## Computed maximum gap near the Fermi level and defect formation energy for point defects in crystals that contain barium

The table below lists 11 point defects in crystals that contain barium with their maximum gap near the Fermi level and defect formation energy, all calculated with PBE in Quantum ESPRESSO.

```
crystal         crystal structure                                                                              defect  max. gap near the Fermi level (eV)  defect formation energy (eV)
Ba2Sr2RuMoO8                 Amm2                                          Ba vacancy (site 1 of 2), cell of 27 atoms                               0.260                         4.348
BaZrO3           cubic perovskite                                                        Ba vacancy, cell of 39 atoms                               3.390                         8.069
BaTiO3                       Amm2                                                    H interstitial, cell of 31 atoms                               2.186                         1.172
BaPdF4                     I4/mcm                                                    H interstitial, cell of 25 atoms                               1.644                         0.357
Ba3Se2S                     P-6m2                                                   Se interstitial, cell of 37 atoms                               1.645                         0.418
BaSnO3                       Cmmm  O vacancy (site 1 of 2), −1.2% biaxial strain in the (110) plane, cell of 29 atoms                               0.253                         3.702
Ba2ZrTiO6                   Fm-3m                                                    O interstitial, cell of 31 atoms                               2.312                         1.633
Ba2HfTiO6                    Amm2                                                   Li interstitial, cell of 31 atoms                               2.547                         1.170
BaSi2                        Pnma                                          Si vacancy (site 3 of 3), cell of 23 atoms                               0.317                         0.552
Ba3Na2SrLi2H12              P-4m2                                                        Li vacancy, cell of 39 atoms                               2.027                         3.645
BaFe2S4                      I4/m                                                   Ba interstitial, cell of 29 atoms                               0.574                        -0.949
```

There is no clear trend between the maximum gap near the Fermi level and the defect formation energy here. The 3 crystals that contain titanium have a mean maximum gap near the Fermi level of 2.348 eV, against 1.264 eV for the rest. The extremes of the maximum gap near the Fermi level are the Ba vacancy in BaZrO3 at 3.390 eV and the O vacancy in BaSnO3 at 0.253 eV. These are neutral defects, and the energies assume exchange of atoms with the pure elements.